Results for crystals of four elements, transverse speed of sound, volume per atom and net spin moment per atom

All 7 crystals of four elements in the table were run with PBEsol in the unnamed code, and the columns give transverse speed of sound, volume per atom and net spin moment per atom.

```
crystal	structure	transverse speed of sound (km/s)	volume per atom (Å³)	net moment per atom (μB)
Al6Co3PtRu2	P4/mmm	3.52	12.455	0.03
MnInNiRh	Pmmm	2.68	14.208	1.14
In2Co6CN	Fm-3m	3.36	10.897	0.43
Ca2TiMn2O8	C2/m	3.91	11.600	0.46
La2CoCuO6	R-3	2.72	11.189	0.20
Gd3YSc4O12	Pm	3.67	12.236	1.05
Al4Co3Ni2Ru3	P2/m	3.66	11.899	0.14
```

For these crystals, knowing the transverse speed of sound tells you little about the volume per atom. With transverse speed of sound values of 2.68 km/s and 2.72 km/s, MnInNiRh and La2CoCuO6 are nearly matched, whereas their volume per atom comes out at 14.208 Å³ and 11.189 Å³.